The values in the table were not taken from experiment but calculated with CHGNet 0.3.0+D3(BJ) in the chgnet package: they gave the elastic constant C13, elastic constant C33 and elastic constant C12 of 7 crystals that contain oxygen.

| crystal | structure | C13 (GPa) | C33 (GPa) | C12 (GPa) |
|---|---|---|---|---|
| BiBrO | P4/nmm | 16.27 | 18 | 44.4 |
| BiClO | P4/nmm | 37.49 | 37 | 60.9 |
| BiIO | P4/nmm | 25.91 | 39 | 38.0 |
| Li2TaSbO6 | R3 | 20.62 | 85 | 81.1 |
| Li2TaAsO6 | R3 | 29.32 | 103 | 102.8 |
| Sc3In3WO12 | R3 | 103.39 | 222 | 128.3 |
| Sc3Al3WO12 | R3 | 139.61 | 305 | 141.2 |

The table showed a tendency for the elastic constant C12 to be higher in crystals whose elastic constant C33 was higher. This did not hold for BiIO and BiBrO. Although the elastic constant C33 was higher for BiIO (39 GPa) than for BiBrO (18 GPa), the elastic constant C12 of BiIO (38.0 GPa) was lower than that of BiBrO (44.4 GPa). The series BiClO 60.9 GPa, BiBrO 44.4 GPa, BiIO 38.0 GPa replaced a single element by the next one down its group, and each replacement lowered the elastic constant C12.